### Computed band gap and mean nearest-neighbour distance of selected sheets that contain indium

For 10 sheets that contain indium, the band gap and mean nearest-neighbour distance were calculated with the unnamed code at the PBEsol level. The results are given in the table.

```
crystal        band gap (eV)  mean nearest-neighbour distance (Å)
Ga3InS4                 2.22                                2.350
ScInS3                  2.01                                2.530
Ga3In3Te2SeS3           1.90                                2.524
GaIn5Te2Se3S            1.68                                2.572
In6Te2Se3S              1.60                                2.636
ScInSe3                 1.25                                2.656
Ga2In2Te5Se             0.30                                2.650
ScInTeSe2               0.30                                2.743
Ga3In3Te3Se2S           0.28                                2.578
ScInTe3                 0.15                                2.865
```

A larger mean nearest-neighbour distance is, in most cases, accompanied by a smaller band gap. ScInSe3 goes against this: its mean nearest-neighbour distance is larger than that of Ga3In3Te3Se2S (2.656 Å against 2.578 Å), yet its band gap is larger (1.25 eV against 0.28 eV).